Silicon vacancies in crystals that contain silicon compared by outward shift of the neighbours, defect formation energy and maximum shift of a host atom

For 21 silicon vacancies in crystals that contain silicon, outward shift of the neighbours, defect formation energy and maximum shift of a host atom were calculated with PET-MAD-S 1.6 in UPET and are tabulated below.

\begin{tabular}{lrrrrr}
\hline
crystal & crystal structure & defect & mean outward shift of neighbours (Å) & defect formation energy (eV) & max. shift of a host atom (Å) \\
\hline
TiSi2 & Fddd & Si vacancy, cell of 35 atoms & -0.010 & 1.94 & 0.10 \\
Si11Sn & Cm & Si vacancy (site 10 of 11), cell of 23 atoms & -0.397 & 2.67 & 1.59 \\
SiGe7 & Cm & Si vacancy, cell of 31 atoms & -0.260 & 2.51 & 0.34 \\
Si2GeC & Pmn2\_1 & Si vacancy (4-fold site), cell of 31 atoms & 0.299 & -0.20 & 0.40 \\
WSi2 & I4/mmm & Si vacancy, −0.5\% biaxial strain in the (001) plane, cell of 26 atoms & -0.029 & 1.28 & 0.14 \\
W3Si5Ge & Cm & Si vacancy (site 2 of 5), cell of 26 atoms & -0.040 & 1.81 & 0.16 \\
Ti4Si3Ge & Fmmm & Si vacancy (next to 2 Ge, 2 Si and 8 Ti), cell of 31 atoms & -0.015 & 1.48 & 0.12 \\
Ba3Si4 & P4\_2/mnm & Si vacancy (8-fold site), cell of 27 atoms & -0.145 & 0.19 & 0.17 \\
ZrTi3Si8 & Amm2 & Si vacancy (next to 6 Si, 4 Ti and 2 Zr), cell of 35 atoms & -0.026 & 0.80 & 0.18 \\
ScNbSi2 & Pmc2\_1 & Si vacancy (next to 4 Nb, 3 Sc and 2 Si), cell of 31 atoms & -0.028 & 2.30 & 0.21 \\
Mo3Si & Pm-3n & Si vacancy, cell of 31 atoms & -0.011 & 4.04 & 0.01 \\
MoSi3C4 & P3m1 & Si vacancy (site 3 of 3), cell of 31 atoms & 0.197 & 5.41 & 0.23 \\
Si & Ia-3 & Si vacancy, cell of 31 atoms & -0.385 & 2.33 & 1.12 \\
ThSi & P6\_3/mmc & Si vacancy, cell of 31 atoms & 0.012 & 1.94 & 0.13 \\
Si5C3 & P3m1 & Si vacancy (site 3 of 5), cell of 31 atoms & 0.087 & -1.28 & 0.39 \\
YSi2 & P6/mmm & Si vacancy, cell of 23 atoms & -0.133 & -1.39 & 0.13 \\
Si3GeSn2C4 & P3m1 & Si vacancy (next to 4 C), cell of 39 atoms & 0.285 & 5.50 & 0.36 \\
W2MoSi6 & Fmmm & Si vacancy (next to 1 Mo, 5 Si and 4 W), cell of 26 atoms & -0.024 & 1.85 & 0.14 \\
Si3Ge2Sn & P3m1 & Si vacancy (next to 3 Si and 1 Sn), cell of 23 atoms & -0.491 & 1.75 & 2.00 \\
WSiGe & Cm & Si vacancy (next to 5 Ge and 5 W), cell of 35 atoms & -0.043 & 1.20 & 0.24 \\
Si15C & Amm2 & Si vacancy (site 5 of 11), cell of 31 atoms & 0.100 & 2.62 & 0.42 \\
\hline
\end{tabular}

Across the table, the defect formation energy gives little indication of the outward shift of the neighbours.